Density of states near the Fermi level, mean nearest-neighbour distance, surface energy and work function for a set of films with (001) faces that contain gold

For 6 films with (001) faces that contain gold we calculated the density of states near the Fermi level, mean nearest-neighbour distance, surface energy and work function with PBE, using GPAW, and collected the results in the table below.

| crystal | crystal structure | film | DOS within 0.2 eV of the Fermi level (states/eV per atom) | mean nearest-neighbour distance (Å) | surface energy (J/m²) | work function (eV) |
|---|---|---|---|---|---|---|
| Fe2CuAuBi2(001) | P-4m2 | 22.7 Å | 0.97 | 2.719 | 0.4 | 3.88 |
| AuSn4(001) | Ccce | 13.3 Å | 0.57 | 2.836 | 0.4 | 4.24 |
| GaAu(001) | Pnma | 12.9 Å | 0.33 | 2.651 | 0.8 | 4.27 |
| ScAu2(001) | I4/mmm | 17.6 Å | 0.57 | 2.906 | 1.4 | 4.80 |
| Au(001) | bcc | 8.3 Å | 0.32 | 2.835 | 1.0 | 4.89 |
| Au2Pd(001) | I4/mmm | 17.8 Å | 0.44 | 2.838 | 0.9 | 5.16 |

As a rule, the density of states near the Fermi level is lower where the work function is larger. This is a tendency, not a strict law. ScAu2(001) and GaAu(001) are an example where the tendency fails: the work function of ScAu2(001) is larger (4.80 eV against 4.27 eV), and still its density of states near the Fermi level, 0.57 states/eV per atom, is higher than the 0.33 states/eV per atom found for GaAu(001).